## Summary of volume per atom and density for crystals of two elements

Below are the volume per atom and density of 9 crystals of two elements, as calculated using PBE+D3(BJ) in CP2K.

```
crystal	structure	volume per atom (Å³)	density (g/cm³)
SrCl2	I4_1/amd	37.032	2.37
InN	WC type	13.420	7.97
MgAl2	I4/mmm	17.674	2.45
AgF2	Pbca	14.386	5.61
BaCl2	Pnma	29.922	3.85
Sn2N	I4_1/amd	18.777	7.41
AgAu	P4/mmm	16.943	14.94
Zn3Sb2	Pn-3m	24.957	5.85
ZnTe	P6_3mc	28.614	5.60
```

At the top of the range for volume per atom is SrCl2, with 37.032 Å³. At the bottom is InN, with 13.420 Å³. On the whole, crystals with a higher density have a smaller volume per atom. Sn2N and AgF2 are an exception: the density of Sn2N is higher (7.41 g/cm³ against 5.61 g/cm³), but its volume per atom of 18.777 Å³ is larger than that of AgF2 (14.386 Å³). Although Sn2N has more volume per atom than AgF2, it is denser. The reason is its higher mean atomic mass, 84 u compared with 49 u. The density hardly differs between AgF2 and ZnTe (5.61 g/cm³, 5.60 g/cm³), whereas the volume per atom does (14.386 Å³, 28.614 Å³).